### On the distance to the site's neighbours and change in volume per atom of point defects in crystals that contain copper

The following table holds calculated distance to the site's neighbours and change in volume per atom for 13 point defects in crystals that contain copper. The calculations used PBEsol and were run in VASP.

| crystal | crystal structure | defect | mean distance to neighbours (Å) | change in volume (%) |
|---|---|---|---|---|
| InCu7O4 | C2/m | 12.5% N | 1.808 | −2.0 |
| Co2NiCu2 | P3m1 | 8.33% Li | 2.506 | 0.0 |
| CuAu3Sn4 | P2/m | 16.7% Ga | 2.790 | 0.4 |
| In2CuPS2 | I-4m2 | 10% As | 2.475 | 0.8 |
| HfCu2Te3 | C2/m | Zn-doped, cell of 24 atoms | 2.796 | 0.9 |
| Al4CuPt3 | R3 | Ag-doped, cell of 32 atoms | 2.661 | 1.0 |
| AlCu3Ag4 | Pmm2 | 12.5% Cd | 2.807 | 1.2 |
| AlNiCuMo | P4mm | 12.5% Ag | 2.705 | 1.5 |
| Cu3Ag | C2/m | 8.33% Pd | 2.648 | 1.8 |
| CuAg | P4/nmm | 6.25% Cd | 2.740 | 1.9 |
| Cu2S | I4_1/amd | As-doped, cell of 24 atoms | 2.342 | 2.0 |
| BaCuN | C2/c | P-doped, cell of 36 atoms | 2.121 | 3.3 |
| Cr2CuSe4 | spinel | Sb-doped, cell of 28 atoms | 2.647 | 5.5 |

The table shows no clear relation between change in volume per atom and distance to the site's neighbours. The largest distance to the site's neighbours in the table belongs to AlCu3Ag4 with 12.5% Cd, the smallest distance to the site's neighbours to InCu7O4 with 12.5% N.